**Calculated formation energy, volume per atom and density of crystals of space group Pnma**

For 8 crystals of space group Pnma, the formation energy, volume per atom and density were calculated with MACE-MPA-0+D3(BJ) in MACE and are given below. The column for mean atomic mass is derived from the formula alone.

```
crystal  formation energy (eV/atom)  volume per atom (Å³)  mean atomic mass (u)  density (g/cm³)
LiMgN                         -0.83                  10.1                  15.1            2.468
LaScO3                        -3.79                  13.3                  46.4            5.808
ScTa3O9                       -3.14                  11.3                  56.3            8.306
Lu3NbO7                       -3.57                  12.7                  66.3            8.690
Sb2S3                         -0.39                  24.0                  67.9            4.705
InSeBr                        -0.74                  30.5                  91.2            4.960
BiSI                          -0.67                  30.4                 122.6            6.698
Sb2Te3                        -0.08                  32.4                 125.3            6.412
```

The formation energy ranges from -3.79 eV/atom for LaScO3 to -0.08 eV/atom for Sb2Te3. The formation energy follows the mean atomic mass in most cases: a higher mean atomic mass, a higher formation energy. Lu3NbO7 and LiMgN do not follow this: Lu3NbO7 has the higher mean atomic mass (66.3 u against 15.1 u), but its formation energy is lower (-3.57 eV/atom against -0.83 eV/atom).